**Screening of crystals that contain nitrogen: minimum direct gaps**

The table below lists the minimum direct gaps of 7 crystals that contain nitrogen, calculated with CAM-B3LYP in VASP 6.6.1. Structural relaxation was carried out beforehand with a different method, r2SCAN. The mean atomic mass requires no calculation of the kind reported here, since it is fixed by the chemical formula.

```
crystal   structure  mean atomic mass (u)  minimum direct gap (eV)
Ti2N2O       I4/mmm                    28                     5.02
Hf2N2O       I4/mmm                    80                     6.38
AlGaPN       Pmc2_1                    35                     3.95
Zr2N2O       I4/mmm                    45                     6.10
Al6C3N2        R-3m                    21                     5.26
Al2InP2N       Imm2                    41                     4.60
CuPN2         I-42d                    31                     6.96
```

The largest minimum direct gap in the table belongs to CuPN2, with 6.96 eV. At the other end of the range lies AlGaPN, with 3.95 eV. Taken across the table, mean atomic mass and minimum direct gap vary without any evident pattern between them. In the sequence Ti2N2O 5.02 eV, Zr2N2O 6.10 eV, Hf2N2O 6.38 eV, only one element changes, descending one group of the periodic table, and each step raises the minimum direct gap.